**The band gap, maximum atomic orbital moment and net spin moment per atom of crystals of space group Cmcm**

This table collects calculated values of band gap, maximum atomic orbital moment and net spin moment per atom for 6 crystals of space group Cmcm. The calculations used PBEsol+SOC as implemented in VASP 6.6.1. Before these calculations, the structures were relaxed with PBEsol. The mean atomic mass is not a result of the calculations. It follows directly from the formula.

\begin{tabular}{lrrrr}
\hline
crystal & band gap (eV) & mean atomic mass (u) & max. orbital moment of an atom (μB) & net moment per atom (μB) \\
\hline
GdYCuO4 & 0.0 & 53 & 0.018 & 0.993 \\
MnB & 0.0 & 33 & 0.013 & 0.825 \\
VZnO3 & 0.7 & 33 & 0.024 & 0.200 \\
NiCN2 & 0.2 & 25 & 0.081 & 0.000 \\
MgVO3 & 0.9 & 25 & 0.023 & 0.200 \\
FeCN2 & 0.0 & 24 & 0.066 & 0.000 \\
\hline
\end{tabular}

The net spin moment per atom mostly falls as the maximum atomic orbital moment rises. Compare GdYCuO4 with MnB. The maximum atomic orbital moment is 0.018 μB for GdYCuO4 and 0.013 μB for MnB. The net spin moment per atom, however, is 0.993 μB for GdYCuO4 and 0.825 μB for MnB, so it is larger for GdYCuO4.